**Minimum direct gap and density across crystals that contain carbon**

We calculated minimum direct gap and density for 8 crystals that contain carbon with PBEsol, using GPAW 26.7.0. The table gives the results.

```
crystal           minimum direct gap (eV)  density (g/cm³)
Si3GeSnC3 (C2)                      0.362             4.68
ScZnInC2 (P-4m2)                    0.427             5.52
Rb2PdC2 (P-3m1)                     1.504             3.89
SiC3 (R3m)                          2.907             3.30
Rb2PtC2 (P-3m1)                     1.084             5.05
CO2 (P6_222)                        6.380             3.02
GeCO4 (I-4)                         4.999             3.73
Si7PbC8 (F-43m)                     1.501             4.63
```

The density ranges from 3.02 g/cm³ for CO2 to 5.52 g/cm³ for ScZnInC2. A higher density generally goes with a smaller minimum direct gap in this set. The trend does not hold for ScZnInC2 and Si3GeSnC3. With 5.52 g/cm³ against 4.68 g/cm³, the density of ScZnInC2 is higher, while its minimum direct gap, 0.427 eV against 0.362 eV, is larger.